# Table of elastic constant C33, mean nearest-neighbour distance and elastic constant C11 for crystals of four elements

Listed below are the elastic constant C33, mean nearest-neighbour distance and elastic constant C11 of 9 crystals of four elements. The numbers come from calculations with PET-OMat-S as the method and UPET as the code.

```
crystal      structure  C33 (GPa)  mean nearest-neighbour distance (Å)  C11 (GPa)
B4As2PN            R3m     401.30                               1.8687       75.8
Ca6SbPN2        P4/mmm     131.64                               2.5871      131.3
YTaBe2Si2        P-3m1     215.24                               2.3770      305.2
Fe2Co3Ni2Pt        R3m     347.19                               2.4805      346.3
AlGaIn2Sb4         R3m      79.25                               2.7404       74.3
MnAlNiPd          P4mm     159.69                               2.5401      174.6
LiAl2CuPd4        R-3m     236.12                               2.6097      205.7
TiWSiC3           P3m1     382.43                               1.9627      295.1
TaAlCoPt          P4mm     314.81                               2.5577      338.3
```

As a rule, where the elastic constant C33 is higher, the mean nearest-neighbour distance is smaller. The elastic constant C33 of LiAl2CuPd4 is higher than that of MnAlNiPd, 236.12 GPa compared with 159.69 GPa, and still its mean nearest-neighbour distance is larger: 2.6097 Å for LiAl2CuPd4, 2.5401 Å for MnAlNiPd. No crystal here exceeds AlGaIn2Sb4 in mean nearest-neighbour distance, which reaches 2.7404 Å, and none falls below B4As2PN, which comes to 1.8687 Å.